### Calculated shear modulus, mean nearest-neighbour distance and transverse speed of sound of crystals that contain calcium

This memo covers 10 crystals that contain calcium. Their shear modulus, mean nearest-neighbour distance and transverse speed of sound were calculated with SevenNet using SevenNet-l3i5, and the results are tabulated below.

```
crystal      structure  shear modulus (GPa)  mean nearest-neighbour distance (Å)  transverse speed of sound (km/s)
Sr5Ca3          I4/mmm                 5.89                               4.1248                               1.6
SrCa3       Cu3Au type                 6.58                               4.0029                               1.9
Ca3Ag2          P4/mbm                12.36                               3.1360                               1.8
Ca4TeCI2          C2/m                13.27                               2.7940                               1.9
SrCaSn2Se6       Fm-3m                15.64                               2.8579                               1.8
CaTi2PbO6         Pmm2                34.61                               1.9741                               2.5
SrCaZr2O6         Pmm2                47.36                               2.1495                               3.2
SrCaZr2O6         Imm2                71.93                               2.1766                               3.9
CaZrO3            Imma                80.36                               2.1620                               4.3
SrCaHf2O6         Amm2                86.11                               2.1555                               3.5
```

The highest transverse speed of sound belongs to CaZrO3 (4.3 km/s) and the lowest to Sr5Ca3 (1.6 km/s). Crystals whose shear modulus is higher mostly show a higher transverse speed of sound as well. This does not hold for every pair. SrCaSn2Se6 has the higher shear modulus (15.64 GPa against 6.58 GPa for SrCa3), yet its transverse speed of sound is lower: 1.8 km/s against 1.9 km/s. Splitting the table, the 5 crystals that contain oxygen give a mean transverse speed of sound of 3.5 km/s and the others 1.8 km/s.